Calculated minimum direct gaps of crystals of space group P3_121

For this exercise I calculated the minimum direct gaps of 6 crystals of space group P3_121 with r2SCAN, running GPAW 26.7.0, and collected the results in the table below. I took crystal structures that had already been relaxed with PBEsol. Unlike the other columns, the mean atomic mass needs no calculation beyond the formula.

```
crystal	minimum direct gap (eV)	mean atomic mass (u)
TiO2	4.0	26.6
GeO2	4.2	34.9
ZrO2	5.2	41.1
AlNO4	6.5	17.5
SiO2	6.8	20.0
CO2	7.2	14.7
```

In most cases, the crystals whose mean atomic mass is higher are those whose minimum direct gap is smaller. Compare ZrO2 with TiO2: with mean atomic mass values of 41.1 u and 26.6 u, the mean atomic mass of ZrO2 is higher. Its minimum direct gap, however, is larger, at 5.2 eV against 4.0 eV.